Here are 10 crystals that contain iron with their maximum atomic spin moment, Fermi velocity and degree of spin polarisation near the Fermi level, all calculated with PBEsol in the unnamed code.

\begin{tabular}{lrrrr}
\hline
crystal & structure & max. spin moment of an atom (μB) & mean Fermi velocity (×10⁵ m/s) & degree of spin polarisation (\%) \\
\hline
MnFeCo2 & Pmmm & 1.87 & 2.54 & 21 \\
FeRu2Si & Heusler & 2.84 & 3.19 & 39 \\
FePt & C2/m & 2.85 & 3.46 & 40 \\
Fe2NiSn & F-43m & 2.73 & 3.22 & 48 \\
AlFeNiIr & Pmmm & 2.75 & 2.81 & 54 \\
FeRu2Sn & Heusler & 3.11 & 3.60 & 57 \\
MnFePdSi & F-43m & 3.11 & 4.20 & 57 \\
AlFe & CsCl type & 0.70 & 3.23 & 73 \\
TmInFe2 & Heusler & 2.23 & 1.51 & 75 \\
LiFeO2 & R-3m & 0.87 & 0.52 & 100 \\
\hline
\end{tabular}

On the whole, the maximum atomic spin moment rises with the Fermi velocity: where the Fermi velocity is higher, the maximum atomic spin moment tends to be larger too. Against this tendency, AlFe has a higher Fermi velocity than AlFeNiIr (3.23 ×10⁵ m/s against 2.81 ×10⁵ m/s) and yet a smaller maximum atomic spin moment (0.70 μB against 2.75 μB). Compare Fe2NiSn and AlFe. Their Fermi velocity is nearly equal, 3.22 ×10⁵ m/s against 3.23 ×10⁵ m/s, yet the maximum atomic spin moment is 2.73 μB for the one and 0.70 μB for the other.